Table of formation energy and band gap for crystals of space group R3m that contain sulfur

This table summarises the formation energy and band gap of 17 crystals of space group R3m that contain sulfur. Each value comes from a PBEsol calculation run in the unnamed code.

```
crystal      formation energy (eV/atom)  band gap (eV)
Ag4As4Se7S                        -0.09            0.0
Ag4Sb4Se7S                        -0.18            0.0
Hg5Se2S3                          -0.20            0.0
Cu3AsSeS3                         -0.21            0.0
CdCuSeS                           -0.24            0.0
MnFeSeS                           -0.25            0.0
InAgSeS                           -0.35            0.0
MnHgSeS                           -0.38            0.0
MnCdSeS                           -0.42            0.0
NiS                               -0.48            0.0
Cd5Te2SeS2                        -0.48            0.0
Zn3Hg2SeS4                        -0.52            0.3
TaCu3Se3S                         -0.52            1.6
TaCu3SeS3                         -0.60            1.8
Cd5Se2S3                          -0.61            0.6
Mg2Cd6Se5S3                       -0.70            0.0
Zn5Se2S3                          -0.75            1.5
```

The band gap and the formation energy broadly move in opposite directions: crystals with a larger band gap mostly show a lower formation energy. Zn3Hg2SeS4 and Mg2Cd6Se5S3 go against this tendency. Zn3Hg2SeS4 has the larger band gap (0.3 eV against 0.0 eV), yet its formation energy is higher (-0.52 eV/atom against -0.70 eV/atom). A steady rise in the formation energy is seen when a single element is taken down its group: Zn5Se2S3 -0.75 eV/atom, Cd5Se2S3 -0.61 eV/atom, Hg5Se2S3 -0.20 eV/atom.

These results say nothing about whether every crystal listed can actually be made. Some are known only as calculated structures.